Computed density and volume per atom of crystals that contain hafnium

For 14 crystals that contain hafnium, the table gives the density and volume per atom as calculated with optB88-vdW. The calculations were run in CP2K 2026.2. The mean atomic mass needs no calculation of this kind, since it follows from the formula of each crystal.

| crystal | density (g/cm³) | mean atomic mass (u) | volume per atom (Å³) |
|---|---|---|---|
| HfSiO4 (I4_1/amd) | 6.951 | 45.10 | 10.773 |
| HfTi2N3 (P-3m1) | 8.503 | 52.71 | 10.293 |
| Hf2Ti2C3N (R3m) | 9.368 | 62.84 | 11.140 |
| ZrHfBr3Cl5 (P1) | 3.916 | 68.67 | 29.121 |
| HfTiO4 (R-3m) | 8.019 | 48.39 | 10.021 |
| Ca2ZrHfO6 (Fm-3m) | 5.357 | 44.59 | 13.822 |
| HfTiS4 (P-3m1) | 4.709 | 59.10 | 20.840 |
| ZrHfO4 (P-4m2) | 8.260 | 55.62 | 11.181 |
| SrHfO3 (I4/mcm) | 7.640 | 62.82 | 13.654 |
| Hf3ReS8 (P-6m2) | 6.412 | 81.51 | 21.109 |
| HfSiC2 (P3m1) | 7.300 | 57.65 | 13.114 |
| Hf2Ni3Si4 (Cmce) | 8.723 | 71.71 | 13.651 |
| HfNb2CN2 (P3m1) | 9.917 | 67.39 | 11.284 |
| HfAl3 (I4/mmm) | 6.254 | 64.86 | 17.222 |

The density and the volume per atom mostly move in opposite directions here: when the density is higher, the volume per atom tends to be smaller. Compare Hf2Ni3Si4 and HfSiO4: the density is higher for Hf2Ni3Si4 (8.723 g/cm³, against 6.951 g/cm³), but the volume per atom is larger (13.651 Å³, against 10.773 Å³). The mean atomic mass explains why Hf2Ni3Si4 comes out denser than HfSiO4 despite its larger volume per atom. Its atoms weigh 71.71 u on average, while those of HfSiO4 weigh 45.10 u. Taking the 3 crystals that contain nitrogen on their own, their density averages 9.263 g/cm³, against 6.686 g/cm³ for the rest.